### The densities of states near the Fermi level of crystals of three elements

This table holds calculated values, not measured ones: the densities of states near the Fermi level of 16 crystals of three elements, obtained with MS2 in VASP. Before these calculations, I relaxed the crystal structures with PBEsol. The mean atomic mass is given by the formula and does not depend on the calculations.

| crystal | DOS within 0.2 eV of the Fermi level (states/eV per atom) | mean atomic mass (u) |
|---|---|---|
| Li4NbO4 (I4/m) | 0.03 | 20.52 |
| Si4GeC (Cm) | 0.05 | 32.83 |
| ScNi2Si2 (I4/mmm) | 0.69 | 43.70 |
| CoPdB2 (Pmn2_1) | 0.42 | 46.74 |
| TiTaSi4 (Amm2) | 0.41 | 56.86 |
| CeNi2Si2 (I4/mmm) | 1.03 | 62.74 |
| Ca3TlN (Pm-3m) | 0.61 | 67.72 |
| Al3InPd2 (Fmm2) | 0.40 | 68.10 |
| Cu4SbAs (P4mm) | 0.31 | 75.14 |
| La3AlN (Pm-3m) | 0.48 | 91.54 |
| GeSn4C (Cm) | 0.14 | 93.25 |
| HfNbAs4 (Cm) | 0.32 | 95.18 |
| LaRu2Ge2 (I4/mmm) | 0.45 | 97.26 |
| InCuTe2 (R3m) | 0.10 | 108.39 |
| Lu3AlN (Pm-3m) | 0.36 | 113.18 |
| TaW2Mo2 (Cm) | 0.41 | 148.11 |

I find the highest density of states near the Fermi level for CeNi2Si2, 1.03 states/eV per atom, and the lowest for Li4NbO4, 0.03 states/eV per atom. In this table I see no clear relation between the density of states near the Fermi level and the mean atomic mass.